Computed mean nearest-neighbour distance and density of selected crystals of space group R-3

The table below gives the mean nearest-neighbour distance and density of 13 crystals of space group R-3, calculated with PET-MAD-S 1.6 in UPET 0.3.1. The mean atomic mass in the table follows from the chemical formula alone.

```
crystal   mean nearest-neighbour distance (Å)  density (g/cm³)  mean atomic mass (u)
LiVO3                                  1.7869              3.6                    21
Li8HfO6                                1.9219              4.2                    22
AlCoO3                                 1.8567              5.2                    27
ScInB2O6                               1.5309              4.5                    28
SiGe3O8                                1.8424              6.2                    31
Al6Ru                                  2.6536              4.3                    38
AlGaS3                                 2.3769              3.6                    39
Ti3NiS6                                2.3887              3.9                    39
CaSnO3                                 2.1047              5.1                    41
SrSnO3                                 2.1423              5.7                    51
In7CCl12                               2.5703              4.0                    62
Mo6SnS8                                2.4410              5.6                    63
TiZnBr6                                2.5344              4.7                    74
```

On the whole, the mean atomic mass and the mean nearest-neighbour distance rise together: a higher mean atomic mass mostly goes with a larger mean nearest-neighbour distance. For SrSnO3 and Al6Ru, the relation is reversed. The mean atomic mass of SrSnO3 is higher (51 u against 38 u), but its mean nearest-neighbour distance is smaller (2.1423 Å against 2.6536 Å). At 2.6536 Å, the mean nearest-neighbour distance of Al6Ru is the largest in the set. At the other end is ScInB2O6, with 1.5309 Å.